# Calculated Poisson's ratio, transverse speed of sound, lattice parameter a and Young's modulus of crystals of space group Pm-3m that contain selenium

For 9 crystals of space group Pm-3m that contain selenium, I ran PET-OMat-S calculations in UPET 0.3.1 and collected the Poisson's ratio, transverse speed of sound, lattice parameter a and Young's modulus in the table below.

```
crystal   Poisson's ratio  transverse speed of sound (km/s)  a (Å)  Young's modulus (GPa)
Pb4Se3S            0.2827                             1.744   6.17                  60.73
CdPb3Se4           0.2889                             1.769   6.12                  61.33
Pb4SeS3            0.2805                             1.824   6.06                  63.70
La4Se3S            0.3317                             2.033   6.05                  67.99
MgZn3Se4           0.2825                             2.561   5.41                  94.56
Mg3PbSe4           0.2494                             2.573   5.75                  86.17
Na8SeS3            0.2389                             2.644   6.64                  35.29
Mg3ZnSe4           0.2264                             2.916   5.48                  95.53
Li8Se3S            0.1972                             3.118   5.93                  60.18
```

Of all entries, Na8SeS3 has the largest lattice parameter a (6.64 Å), while the lattice parameter a of MgZn3Se4 is smallest (5.41 Å). The Young's modulus and the lattice parameter a tend to move in opposite directions in this table.

An exception to this is CdPb3Se4 compared with Li8Se3S. Its Young's modulus is higher (61.33 GPa against 60.18 GPa), and still its lattice parameter a (6.12 Å) is larger than that of Li8Se3S (5.93 Å). The 3 crystals that contain magnesium have a mean lattice parameter a of 5.55 Å, against 6.16 Å for the rest.